Calculations with LDA in GPAW give the ionisation energy and minimum direct gap for the 6 films with (110) faces that contain phosphorus in the table below. The atomic positions and cell shapes come from an earlier relaxation with PBEsol.

```
crystal,crystal structure,film,ionisation energy (eV),minimum direct gap (eV)
Be5Sn5Sb4P6(110),–,"10 Å, Sb at the surface",4.80,0.6
Be5Sn5As4P6(110),–,"10 Å, As at the surface",4.99,0.4
Ga2SbP(110),–,"9 Å, P at the surface",5.07,0.4
InP(110),zinc blende,16.6 Å,5.28,0.9
BeSnP2(110),–,"10 Å, P at the surface",5.30,0.7
AlP(110),zinc blende,11.6 Å,5.89,1.6
```

Averaged over the 3 crystals that contain beryllium, the minimum direct gap is 0.6 eV, compared with 1.0 eV for the remaining crystals. Crystals with a larger minimum direct gap mostly have a higher ionisation energy as well. Be5Sn5Sb4P6(110) and Ga2SbP(110) go against the tendency. Although the minimum direct gap of Be5Sn5Sb4P6(110) is larger (0.6 eV versus 0.4 eV), its ionisation energy is lower than that of Ga2SbP(110) (4.80 eV versus 5.07 eV).